## Band gap and effective hole mass calculated for single layers

The following table gives the band gap and effective hole mass of 8 single layers, as calculated in GPAW 26.7.0 with local orbitals with LDA. Before these calculations, the structures were relaxed with PBE+D3(BJ).

```
crystal,band gap (eV),hole mass (mₑ)
HfS2,0.998,0.22
Bi2Te3,1.022,0.56
PtSnS4,1.183,0.48
Mo2TeSeS2,1.304,1.15
GaInSe2,1.449,3.62
MoSe2,1.529,0.65
W3MoSe2S6,1.728,0.49
WSeS,1.798,0.48
```

Knowing the band gap of a crystal in this table says little about its effective hole mass. Of the crystals in the table, GaInSe2 has the largest effective hole mass, at 3.62 mₑ, and HfS2 has the smallest, at 0.22 mₑ.